## Poisson's ratio and maximum zone-centre phonon frequency without LO shift calculated for crystals that contain selenium

The table below lists the Poisson's ratio and maximum zone-centre phonon frequency without LO shift of 9 crystals that contain selenium, all calculated with PET-OMAD-S in UPET 0.3.1.

| crystal | Poisson's ratio | max. phonon at Γ, no LO shift (cm⁻¹) |
|---|---|---|
| Zn3Hg3TeSe2S3 (P31m) | 0.3495 | 293.6 |
| ZnCdHgSe3 (Cm) | 0.3490 | 211.2 |
| BeCd4Te3Se2 (Cm) | 0.3380 | 471.8 |
| MgZn5Se6 (Pmm2) | 0.3145 | 299.9 |
| Li2AlGaSe4 (I-4) | 0.3057 | 359.0 |
| Ge3Sn2Te2Se3 (R3m) | 0.2864 | 177.7 |
| ZnIn2Se4 (I-4) | 0.2704 | 213.3 |
| GeSn2Te2Se (P3m1) | 0.2668 | 151.7 |
| TiSiSe (P4/nmm) | 0.2265 | 404.6 |

- Among these crystals, Zn3Hg3TeSe2S3 has the highest Poisson's ratio, 0.3495, and TiSiSe the lowest Poisson's ratio, 0.2265.
- For these entries, knowing the Poisson's ratio does not allow the maximum zone-centre phonon frequency without LO shift to be judged in any clear way.
- Averaged over the 4 entries that contain zinc, the Poisson's ratio is 0.3208, whereas the remaining crystals average 0.2847.